## Computed maximum atomic spin moment and gap between filled and empty levels for a set of point defects in crystals that contain yttrium

For 13 point defects in crystals that contain yttrium, the table reports maximum atomic spin moment and gap between filled and empty levels as obtained from calculations with PBEsol. These calculations were carried out in GPAW 26.7.0. Before these calculations, all structures had been relaxed with PBE.

```
crystal   crystal structure                                      defect  max. spin moment of an atom (μB)  gap between filled and empty levels (eV)
YSc4GaN6               P2/m  Sc vacancy (site 2 of 2), cell of 23 atoms                               0.1                                      0.00
YNbSi2O8              I-4m2                                      25% Ga                               0.1                                      0.00
LiYNCl                  R3m            H interstitial, cell of 29 atoms                               0.1                                      0.30
YAlO3                  R-3c                                      25% Ba                               0.1                                      0.00
Y2P3H6F3               P321            P interstitial, cell of 43 atoms                               0.2                                      0.42
LaY5O9                   Cm                                      20% Sr                               0.2                                      0.02
Y2TaNbO8                 C2                                     12.5% N                               0.2                                      0.36
LaYNb2O8                 C2           Nb interstitial, cell of 25 atoms                               0.3                                      0.10
LuYTa2O8                 P2           Li interstitial, cell of 25 atoms                               0.3                                      0.00
Cs2NaYF6              Fm-3m                                     16.7% S                               0.5                                      0.00
YAl3O6                 C2/m  Al vacancy (5-fold site), cell of 29 atoms                               0.6                                      0.12
LiYS2                  R-3m                                      25% Ti                               0.7                                      0.00
YTaO4                  C2/c                Ta vacancy, cell of 23 atoms                               0.7                                      0.13
```

The maximum atomic spin moment and the gap between filled and empty levels do not appear to be related in any clear way in these data.